Computed maximum zone-centre phonon frequency without LO shift, minimum optical phonon frequency and density of states near the Fermi level for crystals that contain molybdenum

For 18 crystals that contain molybdenum, the maximum zone-centre phonon frequency without LO shift, minimum optical phonon frequency and density of states near the Fermi level were calculated with r2SCAN using VASP. The results are tabulated below.

\begin{tabular}{lrrr}
\hline
crystal & max. phonon at Γ, no LO shift (cm⁻¹) & min. optical phonon at Γ (cm⁻¹) & DOS within 0.2 eV of the Fermi level (states/eV per atom) \\
\hline
MoC (WC type) & 605 & 509.3 & 0.197 \\
MoSi2 (I4/mmm) & 440 & 279.4 & 0.070 \\
NiMoSi (half-Heusler) & 292 & 254.4 & 0.442 \\
TiMoN2 (P-3m1) & 593 & 222.1 & 0.326 \\
V2RuMo (Heusler) & 255 & 200.1 & 0.427 \\
NiMo (P4/mmm) & 244 & 182.5 & 1.005 \\
WMo2 (CdI2 type) & 242 & 182.1 & 0.492 \\
W2Mo (P-3m1) & 232 & 164.1 & 0.448 \\
MoO2 (rutile) & 605 & 160.4 & 0.210 \\
TaMoN (P4/nmm) & 591 & 112.7 & 0.252 \\
MoN (P6\_3/mmc) & 599 & 112.6 & 0.356 \\
WMoN2 (Pmm2) & 585 & 102.7 & 0.507 \\
IrMo (Pmma) & 222 & 94.5 & 0.662 \\
W2Mo3 (Fmmm) & 255 & 88.1 & 0.497 \\
NiMo (Pmma) & 254 & 58.5 & 0.845 \\
MoPbO3 (cubic perovskite) & 567 & 32.2 & 0.405 \\
CaMoO3 (cubic perovskite) & 682 & -43.9 & 0.352 \\
HfMoN2 (P4/mmm) & 486 & -144.3 & 0.619 \\
\hline
\end{tabular}

CaMoO3 came out with the highest maximum zone-centre phonon frequency without LO shift (682 cm⁻¹), while IrMo had the lowest maximum zone-centre phonon frequency without LO shift (222 cm⁻¹). In most cases, a crystal with a higher maximum zone-centre phonon frequency without LO shift showed a lower density of states near the Fermi level. MoN and MoSi2 were one exception. Although MoN had the higher maximum zone-centre phonon frequency without LO shift (599 cm⁻¹, against 440 cm⁻¹ for MoSi2), its density of states near the Fermi level of 0.356 states/eV per atom was higher than the 0.070 states/eV per atom of MoSi2. For the 3 crystals that contain oxygen, the mean maximum zone-centre phonon frequency without LO shift came to 618 cm⁻¹. For the remaining crystals it came to 393 cm⁻¹. Imaginary phonon frequencies were entered in the table as negative numbers. Any such entry showed that the structure was not stable in this form.